The following table covers 11 films with (001) faces that contain palladium and gives their mean nearest-neighbour distance and surface energy as calculated with MEAM in LAMMPS 22 Jul 2025.

```json
[
  {"crystal": "V4Pd5(001)", "crystal structure": "I4/mmm", "film": "7.4 Å", "mean nearest-neighbour distance (Å)": 2.67, "surface energy (J/m²)": 2.323},
  {"crystal": "Co3Pd2(001)", "crystal structure": "C2/m", "film": "4.1 Å", "mean nearest-neighbour distance (Å)": 2.49, "surface energy (J/m²)": 2.235},
  {"crystal": "Ti2Pd3(001)", "crystal structure": "Cmcm", "film": "6.8 Å", "mean nearest-neighbour distance (Å)": 2.67, "surface energy (J/m²)": 2.168},
  {"crystal": "Co2Pd(001)", "crystal structure": "Immm", "film": "4.0 Å", "mean nearest-neighbour distance (Å)": 2.48, "surface energy (J/m²)": 2.008},
  {"crystal": "Ni4Pd(001)", "crystal structure": "C2/m", "film": "15.9 Å", "mean nearest-neighbour distance (Å)": 2.50, "surface energy (J/m²)": 2.005},
  {"crystal": "CoPd(001)", "crystal structure": "Fd-3m", "film": "5.6 Å", "mean nearest-neighbour distance (Å)": 2.55, "surface energy (J/m²)": 1.990},
  {"crystal": "NiPd(001)", "crystal structure": "C2/m", "film": "8.6 Å", "mean nearest-neighbour distance (Å)": 2.57, "surface energy (J/m²)": 1.776},
  {"crystal": "Pd(001)", "crystal structure": "fcc", "film": "11.6 Å", "mean nearest-neighbour distance (Å)": 2.73, "surface energy (J/m²)": 1.735},
  {"crystal": "AlPd8(001)", "crystal structure": "I4/mmm", "film": "3.9 Å", "mean nearest-neighbour distance (Å)": 2.62, "surface energy (J/m²)": 1.726},
  {"crystal": "Ni3Pd2(001)", "crystal structure": "C2/m", "film": "10.9 Å", "mean nearest-neighbour distance (Å)": 2.51, "surface energy (J/m²)": 1.713},
  {"crystal": "Ni5Pd(001)", "crystal structure": "P2/m", "film": "18.3 Å", "mean nearest-neighbour distance (Å)": 2.51, "surface energy (J/m²)": 1.637}
]
```

The surface energy ranges from 1.637 J/m² for Ni5Pd(001) up to 2.323 J/m² for V4Pd5(001). The mean nearest-neighbour distance gives no useful indication of the surface energy here. For the 4 crystals that contain nickel, the surface energy averages 1.783 J/m². The rest average 2.026 J/m².